### Table of shear modulus, bulk modulus and mean nearest-neighbour distance for crystals of space group Ima2

In UPET, we ran PET-MAD-S 1.6 calculations on 8 crystals of space group Ima2. The table holds the resulting shear modulus, bulk modulus and mean nearest-neighbour distance.

```
crystal,shear modulus (GPa),bulk modulus (GPa),mean nearest-neighbour distance (Å)
W5Si2Ge,127,249.5,2.5189
AlGa2InSb4,25,46.5,2.6919
Al2AsP,43,72.7,2.3984
CdCuGe,21,89.0,2.6267
GaInSb2,24,44.1,2.7066
GaBP2,81,113.6,2.0833
B2PN,155,225.1,1.7015
AlIn3SbAsP2,27,58.5,2.5122
```

Crystals with a higher shear modulus tend to have a higher bulk modulus as well. Not every pair fits. Take AlGa2InSb4 (shear modulus 25 GPa, bulk modulus 46.5 GPa) and CdCuGe (shear modulus 21 GPa, bulk modulus 89.0 GPa): AlGa2InSb4 has the higher shear modulus, yet its bulk modulus is lower. With 249.5 GPa, the bulk modulus of W5Si2Ge is the highest in this table. The bulk modulus of GaInSb2, 44.1 GPa, is the lowest.